**Computed density of states near the Fermi level and work function of films that contain tin**

The table lists the density of states near the Fermi level and work function of 6 films that contain tin. All values were calculated with rev-vdW-DF2 in CP2K. The structures used here come from an earlier relaxation with PBE.

```
crystal         crystal structure                     film  DOS within 0.2 eV of the Fermi level (states/eV per atom)  work function (eV)
Si2Ge2SnC(100)               Imm2                    5.8 Å                                                      0.298                 5.0
SnGeSiC(11-20)               P3m1                    5.6 Å                                                      0.371                 4.8
Si3SnC2(11-20)               P3m1                    3.5 Å                                                      0.399                 4.5
AuSn4(001)                   Ccce                   10.0 Å                                                      0.454                 4.4
AuPdSn8(010)                    –  12 Å, Sn at the surface                                                      0.462                 4.2
CuAuSn2(10-10)              P-3m1                    3.7 Å                                                      0.567                 4.5
```

Crystals with a higher density of states near the Fermi level mostly have a smaller work function. There are exceptions. CuAuSn2(10-10) is an exception. Its density of states near the Fermi level is higher than that of AuSn4(001) (0.567 states/eV per atom against 0.454 states/eV per atom). Yet its work function is larger: 4.5 eV against 4.4 eV. For the 3 crystals that contain carbon, the density of states near the Fermi level averages 0.356 states/eV per atom. For the remaining crystals it averages 0.494 states/eV per atom. The density of states near the Fermi level is highest for CuAuSn2(10-10) and lowest for Si2Ge2SnC(100). The values are 0.567 states/eV per atom and 0.298 states/eV per atom.